## Computed band gaps of crystals of space group P6_3mc

For this part of the report, 6 crystals of space group P6_3mc were calculated with LDA in FLEUR, and their band gaps are given in the table. The atomic positions and cell shapes came from an earlier relaxation with rVV10. The mean atomic mass in the table was not a result of the calculations but followed directly from the formula of each crystal. It was expected that the LDA band gaps would be smaller than measured values, as is usually the case.

```
crystal	band gap (eV)	mean atomic mass (u)
ZrTeSe	0.0	99.3
MoTeSe	0.6	100.8
WTeSe	0.8	130.1
PbI2	2.0	153.7
PbBr2	2.2	122.3
PbCl2	3.3	92.7
```

The largest band gap in the table was found for PbCl2, at 3.3 eV, while the smallest band gap was that of ZrTeSe, at 0.0 eV. I looked for a link between band gap and mean atomic mass but found none that was clear in these data.

Averaged over the 3 crystals that contain lead, the band gap was 2.5 eV. For the other crystals it was 0.5 eV. The band gap decreased steadily along the series PbCl2 3.3 eV, PbBr2 2.2 eV, PbI2 2.0 eV, in which one element moved down its group.